For 13 crystals of three elements we computed the effective hole mass and minimum direct gap at the PBE level in CP2K. The results are given in the following table. Before these calculations, all structures were relaxed with r2SCAN.

| crystal | hole mass (mₑ) | minimum direct gap (eV) |
|---|---|---|
| TiRuO3 (R3c) | 0.96 | 0.459 |
| GaIn4P5 (R3m) | 0.13 | 0.468 |
| Al4Sb3As (Amm2) | 0.20 | 0.481 |
| NbBiO4 (Cmmm) | 0.36 | 1.371 |
| Pb2OF2 (Cmmm) | 0.71 | 1.539 |
| ScInN2 (Pmmn) | 0.58 | 1.931 |
| ScNbO4 (P-4m2) | 1.29 | 2.115 |
| SiGe3O8 (C2/m) | 1.33 | 2.240 |
| TaNbO5 (P1) | 1.99 | 2.797 |
| SrGe6N8 (Imm2) | 1.32 | 3.276 |
| Hf3TiO8 (I-42m) | 1.60 | 3.547 |
| ZrHf3O8 (Pm-3m) | 0.73 | 3.597 |
| TiSi3O8 (Fmm2) | 1.58 | 4.248 |

There is a tendency for a larger effective hole mass to come with a larger minimum direct gap, with some exceptions. For SiGe3O8 against ZrHf3O8 it works the other way: the larger effective hole mass belongs to SiGe3O8 (1.33 mₑ against 0.73 mₑ), but the minimum direct gap of SiGe3O8 is smaller (2.240 eV against 3.597 eV). The largest effective hole mass in the table belongs to TaNbO5 (1.99 mₑ), and the smallest to GaIn4P5 (0.13 mₑ). If we take only the 9 crystals that contain oxygen, the mean effective hole mass is 1.17 mₑ. For the rest it is 0.56 mₑ.